**Computed volume per atom, density and formation energy of selected crystals of space group Imm2**

Using MACE-MPA-0 as implemented in MACE, the volume per atom, density and formation energy of 18 crystals of space group Imm2 were calculated. The results are shown below.

| crystal | volume per atom (Å³) | density (g/cm³) | formation energy (eV/atom) |
|---|---|---|---|
| HfTiTaO6 | 10.3 | 8.993 | -3.1152 |
| Hf2Ti2NbN5 | 10.8 | 9.469 | -1.6250 |
| HfTi3NbN5 | 10.3 | 7.791 | -1.6222 |
| Hf2Ti2AlN5 | 10.4 | 8.784 | -1.5969 |
| KNa2AuO2 | 21.3 | 4.085 | -0.8875 |
| Hf2Ti2NbC5 | 11.4 | 8.792 | -0.8510 |
| ZrHfTa2NbC5 | 11.8 | 11.023 | -0.7791 |
| EuAlGa2Pt | 20.2 | 8.451 | -0.7658 |
| La2Al2GaAs | 23.5 | 5.608 | -0.7500 |
| Zn7Se6S | 23.2 | 4.922 | -0.7349 |
| Al5CoPd3 | 14.3 | 6.643 | -0.6315 |
| Co3PdRuSi10 | 14.0 | 5.264 | -0.3941 |
| GaIn2As2P | 26.5 | 5.009 | -0.2742 |
| CeZnCu | 19.8 | 7.530 | -0.2284 |
| Al3Ga2Sb4As | 28.5 | 4.555 | -0.2026 |
| B3SbP2 | 13.8 | 4.342 | -0.0250 |
| GaB2As3 | 16.4 | 5.319 | 0.0482 |
| Ga2Sb3AsN4 | 18.3 | 5.760 | 0.1631 |

Taken as a whole, the table shows a tendency for the volume per atom to be smaller in crystals whose density is higher. Not every pair follows the pattern. For EuAlGa2Pt and B3SbP2, the densities are 8.451 g/cm³ and 4.342 g/cm³, so EuAlGa2Pt has the higher density, yet the volumes per atom are 20.2 Å³ and 13.8 Å³, and the volume per atom of EuAlGa2Pt is the larger one. That EuAlGa2Pt is denser than B3SbP2 while having the larger volume per atom is explained by the mean atomic mass, which is 103 u for EuAlGa2Pt and 36 u for B3SbP2. Density follows directly from mass divided by volume per atom. Likewise, ZrHfTa2NbC5 has a higher density than HfTi3NbN5 (11.023 g/cm³ and 7.791 g/cm³), and yet the volume per atom of ZrHfTa2NbC5, 11.8 Å³, is larger than that of HfTi3NbN5, 10.3 Å³. Although ZrHfTa2NbC5 has the larger volume per atom, it is the denser of the two because its atoms are heavier on average, 78 u against 49 u for HfTi3NbN5. Density is the mean atomic mass divided by the volume per atom, so this difference in mass accounts for the result. The 6 crystals that contain hafnium have a mean volume per atom of 10.8 Å³, and the others one of 20.0 Å³.